# Calculated minimum direct gap, volume per atom and density for crystals of space group R3m

This table holds calculated minimum direct gap, volume per atom and density for 13 crystals of space group R3m. The method was LDA, run in CP2K 2026.2. One column is different: the mean atomic mass is taken from the formula, not from the calculations.

```
crystal      minimum direct gap (eV)  mean atomic mass (u)  volume per atom (Å³)  density (g/cm³)
MgCdTe2                        1.258                  98.0                33.327              4.9
Bi2Sb2Te3S3                    0.362                 114.0                27.734              6.8
Cd5Se4S                        0.393                  91.0                26.887              5.6
Zn2TeSe                        0.479                  84.3                24.559              5.7
Ga3AlAs4                       0.665                  67.0                22.240              5.0
Sc3InSe3S3                     1.468                  58.3                21.787              4.4
Al3GaAs3P                      1.380                  50.8                21.697              3.9
Si6GeSn                        0.296                  45.0                21.246              3.5
MgZnCd2O4                      0.203                  47.3                13.601              5.8
MgGeN2                         0.395                  31.2                11.686              4.4
YSc3GaN5                       1.080                  36.4                11.144              5.4
Al4GaN5                        3.459                  24.8                10.382              4.0
ScBN2                          2.533                  20.9                 9.549              3.6
```

Of all the crystals here, MgCdTe2 has the largest volume per atom: 33.327 Å³. At the other end sits ScBN2, with 9.549 Å³. Here mean atomic mass and volume per atom mostly rise together. A higher mean atomic mass usually comes with a larger volume per atom. Bi2Sb2Te3S3 is an exception. Its mean atomic mass is higher than that of MgCdTe2 (114.0 u against 98.0 u). Yet its volume per atom is smaller: 27.734 Å³ against 33.327 Å³. The mean volume per atom is 10.690 Å³ for the 4 crystals that contain nitrogen, and 23.675 Å³ for the rest.